### A table of maximum atomic spin moment, work function and mean nearest-neighbour distance for films with (010) faces

Below you will find 8 films with (010) faces. Their maximum atomic spin moment, work function and mean nearest-neighbour distance were calculated with PBE, and the unnamed code was the program used.

| crystal | crystal structure | film | max. spin moment of an atom (μB) | work function (eV) | mean nearest-neighbour distance (Å) |
|---|---|---|---|---|---|
| Zr2Ti2VN5(010) | Immm | 8.8 Å | 1.2 | 2.69 | 2.112 |
| VFeB2(010) | Amm2 | 7.5 Å | 1.7 | 4.44 | 1.946 |
| FeNi(010) | Cmmm | 5.4 Å | 3.0 | 4.67 | 2.484 |
| Fe6CoCu(010) | – | 8 Å, Cu at the surface | 2.7 | 4.73 | 2.434 |
| Li2VO3(010) | Cc | 12.7 Å | 1.1 | 4.73 | 1.865 |
| Fe3CoNiPt(010) | Amm2 | 5.6 Å | 3.0 | 4.74 | 2.502 |
| TiVO4(010) | Pmn2_1 | 3.7 Å | 0.6 | 4.78 | 1.820 |
| CrAs(010) | Pnma | 3.6 Å | 2.6 | 5.06 | 2.444 |

On average, the maximum atomic spin moment is 1.1 μB for the 4 crystals that contain vanadium and 2.8 μB for the remaining ones. One trend stands out: when the mean nearest-neighbour distance is larger, the maximum atomic spin moment is in most cases larger too. Looking closely, Zr2Ti2VN5(010) and VFeB2(010) do not fit the pattern. The mean nearest-neighbour distance is 2.112 Å for Zr2Ti2VN5(010) and 1.946 Å for VFeB2(010), while the maximum atomic spin moment is 1.2 μB for Zr2Ti2VN5(010) and 1.7 μB for VFeB2(010), so the maximum atomic spin moment of Zr2Ti2VN5(010) is smaller.